## Table: minimum direct gaps of crystals of three elements

I've put the minimum direct gaps of 8 crystals of three elements into the table below. The figures come from PBEsol calculations run in VASP. These calculations start from structures relaxed earlier with PBE+D3(BJ). The mean atomic mass isn't a calculated result, of course: it follows directly from the formula.

| crystal | minimum direct gap (eV) | mean atomic mass (u) |
|---|---|---|
| W3TeS5 (Cm) | 1.2 | 93 |
| ZnPbI4 (P3m1) | 1.9 | 130 |
| SiGe3C4 (P3m1) | 1.5 | 37 |
| ZrHf2S6 (C2/m) | 0.8 | 71 |
| MoSeS (P6_3mc) | 1.6 | 69 |
| TiPbBr6 (R3) | 1.4 | 92 |
| GaInS2 (R3m) | 0.9 | 62 |
| AlB3N4 (Imm2) | 2.7 | 14 |

Of all the crystals here, AlB3N4 has the largest minimum direct gap (2.7 eV) and ZrHf2S6 the smallest (0.8 eV). There is no obvious link between the minimum direct gap and the mean atomic mass here.